# Computed volume per atom and net spin moment per atom for selected crystals that contain chromium

The values in the table were not taken from experiment but calculated with PBE+U in VASP: they gave the volume per atom and net spin moment per atom of 12 crystals that contain chromium. The mean atomic mass needed no calculation of the kind described above, since it followed from the formula alone.

| crystal | structure | volume per atom (Å³) | mean atomic mass (u) | net moment per atom (μB) |
|---|---|---|---|---|
| VCrCo2O6 | C2 | 10.24 | 32 | 0.00 |
| Cr4FeCoO8 | Imm2 | 10.98 | 32 | 0.07 |
| LiCrCoF6 | P-31c | 11.13 | 26 | 0.33 |
| CaCr2P2O8 | R-3 | 11.57 | 26 | 0.61 |
| NaHfCrO4 | Pmc2_1 | 11.57 | 45 | 0.43 |
| Ca2CrRuO6 | P4/mmm | 11.76 | 33 | 0.00 |
| Ba2CrSO6 | I4/mmm | 12.69 | 45 | 0.40 |
| Ca2CrO3F | P4/nmm | 12.92 | 28 | 0.00 |
| LiCrF4 | C2/c | 12.93 | 22 | 0.00 |
| Sr2CrGe2O8 | P4bm | 15.28 | 38 | 0.15 |
| Ba3CrO4F | I4/mcm | 17.75 | 61 | 0.00 |
| Cs3CrF6 | Fm-3m | 22.05 | 56 | 0.30 |

We found no clear connection between net spin moment per atom and volume per atom among these crystals.